The table lists the band gap, ionisation energy and electron affinity of 9 single layers, calculated with TPSS in VASP 6.6.1. Before these calculations, the structures were relaxed with rev-vdW-DF2.

```
crystal	band gap (eV)	ionisation energy (eV)	electron affinity (eV)
GeSn3O4	2.91	5.467	2.6
WTe2	1.12	4.745	3.6
TlAuI4	0.81	6.012	5.2
BN	4.81	5.791	1.0
CoCl2	0.99	6.582	5.6
WMoS4	1.78	5.863	4.1
SnSb2Te4	0.66	4.890	4.2
Sb2Se3	0.87	5.245	4.4
GeS	1.69	4.973	3.3
```

Of all entries, CoCl2 gave the largest electron affinity (5.6 eV) and BN the smallest (1.0 eV). In general, the electron affinity was smaller where the band gap was larger. CoCl2 and SnSb2Te4 went against this tendency. CoCl2 had the larger band gap (0.99 eV against 0.66 eV), yet its electron affinity (5.6 eV) was larger than that of SnSb2Te4 (4.2 eV).